## Computed minimum direct gap and shear modulus across crystals that contain oxygen

Listed are 10 crystals that contain oxygen together with their minimum direct gap and shear modulus. The numbers come from calculations with HSE06, run in the unnamed code.

```
crystal,structure,minimum direct gap (eV),shear modulus (GPa)
SnO2,I-42d,4.1,8.2
SbNO,I2_12_12_1,3.0,13.7
TiO2,Fd-3m,5.0,19.4
CuBiO2,R-3m,3.0,24.5
BaSrO2,P-3m1,4.2,37.0
Zr2N2O,I4/mmm,3.1,43.2
CaPbO3,R-3,3.2,50.4
YScCO,P6_3mc,2.2,71.3
HfTiO4,I4_1md,4.2,109.0
HfZn2SiO6,R3,5.4,113.1
```

Of all entries, HfZn2SiO6 has the highest shear modulus (113.1 GPa) and SnO2 has the lowest shear modulus (8.2 GPa). In this table the shear modulus and the minimum direct gap show no clear relation to each other.